Calculated band gap, density and volume per atom of crystals of space group R3m that contain oxygen

All values below come from PBE+D3(BJ) calculations in Quantum ESPRESSO and give the band gap, density and volume per atom of 12 crystals of space group R3m that contain oxygen.

```
crystal        band gap (eV)  density (g/cm³)  volume per atom (Å³)
RbNaBr2O8              2.231             2.58                  21.3
GaInO2                 0.199             5.98                  15.0
AlGaO3                 1.969             4.62                  10.4
Al2CO                  0.000             2.99                  11.4
AlAgSeO                0.000             5.72                  16.7
AlBiO3                 2.521             8.40                  11.2
Al3GaAg4Se4O4          0.000             5.95                  16.8
GaAgSeO                0.000             6.71                  16.9
RbNaI2O8               2.435             2.32                  29.2
AlGa3Ag4Se4O4          0.000             6.45                  16.9
AlAuSeO                0.000             7.95                  16.6
Li2Mg2CO               0.000             2.28                  11.0
```

Knowing the density of a crystal here says little about its band gap. The mean density is 6.56 g/cm³ for the 5 crystals that contain selenium and 4.17 g/cm³ for all others.

With almost equal densities (2.32 g/cm³ and 2.28 g/cm³), RbNaI2O8 and Li2Mg2CO still differ clearly in band gap: 2.435 eV against 0.000 eV. Of all entries, Li2Mg2CO shows the lowest density, 2.28 g/cm³, and AlBiO3 the highest density, 8.40 g/cm³.

PBE+D3(BJ) usually underestimates band gaps compared with measurement.